## Crystals that contain fluorine: band gap on the k-point mesh, formation energy and volume per atom

Calculated with PBE+U in VASP, the band gap on the k-point mesh, formation energy and volume per atom of 7 crystals that contain fluorine are listed here. Gaps under 0.1 eV are given as zero. The mean atomic mass is not a calculated result but follows from the formula.

| crystal | structure | mean atomic mass (u) | gap on the k-point mesh (eV) | formation energy (eV/atom) | volume per atom (Å³) |
|---|---|---|---|---|---|
| RbHfFeF7 | Cmcm | 45.28 | 4.4 | -3.54 | 15.3 |
| CsVOF3 | Pbam | 42.81 | 2.7 | -3.00 | 18.7 |
| CsRbV2F10 | Pmc2_1 | 36.45 | 2.2 | -3.17 | 18.2 |
| TlNi2PbF9 | C2/c | 53.84 | 1.7 | -2.33 | 14.0 |
| VCoO3F2 | Cmcm | 27.98 | 1.2 | -2.11 | 13.0 |
| Na2MnCoF7 | Imma | 26.62 | 0.8 | -2.76 | 13.4 |
| Li6V2NiF18 | C2/m | 20.15 | 0.3 | -2.88 | 11.8 |

As a rule, though not in every case, the crystals with a larger volume per atom also have a larger band gap on the k-point mesh. The tendency fails for CsVOF3 and RbHfFeF7: volume per atom 18.7 Å³ against 15.3 Å³, band gap on the k-point mesh 2.7 eV against 4.4 eV. The crystal with the larger volume per atom, CsVOF3, has the smaller band gap on the k-point mesh. Volume per atom ranges from 11.8 Å³ for Li6V2NiF18 to 18.7 Å³ for CsVOF3.

Some of these crystals exist only on paper, and calculations like these do not tell whether all of them can be made.